# Crystals of three elements: density of states near the Fermi level, density and mean nearest-neighbour distance

The table lists the density of states near the Fermi level, density and mean nearest-neighbour distance of 15 crystals of three elements. All values were calculated with PBE in SIESTA.

| crystal | DOS within 0.2 eV of the Fermi level (states/eV per atom) | density (g/cm³) | mean nearest-neighbour distance (Å) |
|---|---|---|---|
| In3BAs4 (R3m) | 0.054 | 5.2 | 2.471 |
| SiGe3Pb2 (P3m1) | 0.165 | 6.1 | 2.650 |
| MgHfP2 (R-3m) | 0.171 | 5.8 | 2.652 |
| Mg2TiB6 (Cmmm) | 0.222 | 3.2 | 1.992 |
| Na6GeS (P-6m2) | 0.274 | 1.9 | 2.964 |
| MgAgSb (P4/nmm) | 0.298 | 6.1 | 2.966 |
| VWO5 (I4mm) | 0.322 | 4.4 | 1.829 |
| HfTiSi4 (F222) | 0.344 | 6.1 | 2.600 |
| ZrTiSi4 (F222) | 0.356 | 4.5 | 2.611 |
| ZrNiH2 (Cmmm) | 0.472 | 7.0 | 1.971 |
| Fe2PdPt (Pmmm) | 0.678 | 12.3 | 2.691 |
| NbRuN (P3m1) | 0.714 | 8.8 | 2.119 |
| NaLi6Sc (R-3m) | 0.818 | 1.0 | 2.988 |
| LaNi3Sn2 (P6/mmm) | 1.023 | 8.1 | 2.714 |
| Zn2CoMo (P4/mmm) | 1.099 | 8.6 | 2.620 |

The density of states near the Fermi level and the mean nearest-neighbour distance show no clear relation in this table. The mean nearest-neighbour distance ranges from 1.829 Å for VWO5 to 2.988 Å for NaLi6Sc.